**Films that contain cadmium, ionisation energy, minimum direct gap and electron affinity**

This entry collects 8 films that contain cadmium. For each one I list the ionisation energy, minimum direct gap and electron affinity, calculated in SIESTA 5.4.2 at the RPBE level. The structures are not relaxed at this level. I took them from a PBE relaxation done beforehand.

| crystal | crystal structure | film | ionisation energy (eV) | minimum direct gap (eV) | electron affinity (eV) |
|---|---|---|---|---|---|
| Ba3Cd2As4(010) | C2/m | 4.7 Å | 2.281 | 0.670 | 1.65 |
| CdPbTe2(11-20) | R-3m | 4.5 Å | 4.744 | 1.609 | 3.57 |
| Cd2HgSeS2(11-20) | P3m1 | 4.3 Å | 5.572 | 2.067 | 3.50 |
| Cd5Se4S(11-20) | R3m | 6.5 Å | 5.624 | 1.779 | 3.84 |
| MgCdSe2(10-10) | P6_3mc | 3.7 Å | 5.741 | 2.526 | 3.21 |
| Mg3Cd3Te2SeS3(10-10) | P31m | 13.0 Å | 5.778 | 2.040 | 3.74 |
| Mg2Cd2TeSe3(11-20) | P3m1 | 4.4 Å | 5.938 | 2.835 | 3.11 |
| Mg2ZnCdS4(11-20) | P3m1 | 8.1 Å | 6.061 | 2.879 | 3.18 |

Mg2ZnCdS4(11-20) has the largest minimum direct gap in the table (2.879 eV), and Ba3Cd2As4(010) has the smallest minimum direct gap (0.670 eV). On the whole the ionisation energy goes up with the minimum direct gap, with some exceptions. Compare Cd2HgSeS2(11-20) and Cd5Se4S(11-20). The minimum direct gap of Cd2HgSeS2(11-20) is larger (2.067 eV against 1.779 eV), and still its ionisation energy is lower (5.572 eV against 5.624 eV).